Below are 15 elemental crystals with their mean nearest-neighbour distance, elastic constant C13, density and Young's modulus. All values are calculated, with MACE-MPA-0 in MACE.

```
crystal  structure  mean nearest-neighbour distance (Å)  C13 (GPa)  density (g/cm³)  Young's modulus (GPa)
Na             hcp                                3.720        3.6            1.047                   8.63
Mg             hcp                                3.175       22.8            1.774                  48.47
Be             hcp                                2.195       89.5            1.929                 315.83
Si        P6_3/mmc                                2.368       32.4            2.275                 132.26
Al        P6_3/mmc                                2.843       58.3            2.721                  67.85
Sc             hcp                                3.192       25.2            3.069                  68.74
Sb            R-3m                                2.933       27.3            6.246                  40.44
Zn             hcp                                2.652       44.1            7.150                  58.82
Cu             hcp                                2.570       75.4            8.761                 123.97
Ni             hcp                                2.487      118.0            8.944                 220.88
Co             hcp                                2.476      110.9            9.004                 241.25
Bi            R-3m                                3.091       27.4            9.387                  19.35
Ag             hcp                                2.940       49.6            9.937                  74.01
Ru             hcp                                2.666      198.4           12.105                 537.46
Hf             hcp                                3.132       89.8           13.218                 132.69
```

As a rule, the elastic constant C13 and the Young's modulus rise together in this table, though not in every case. The tendency does not hold for Al and Si. The elastic constant C13 of Al is higher (58.3 GPa against 32.4 GPa), but its Young's modulus (67.85 GPa) is lower than that of Si (132.26 GPa). The same break occurs between Zn and Sc, too. In my data Zn has an elastic constant C13 of 44.1 GPa and Sc one of 25.2 GPa, so the elastic constant C13 of Zn is higher. Even so, the Young's modulus of Zn comes out at 58.82 GPa, which is lower than the 68.74 GPa of Sc. The elastic constant C13 of Ru, 198.4 GPa, is the highest in the table, and that of Na, 3.6 GPa, is the lowest.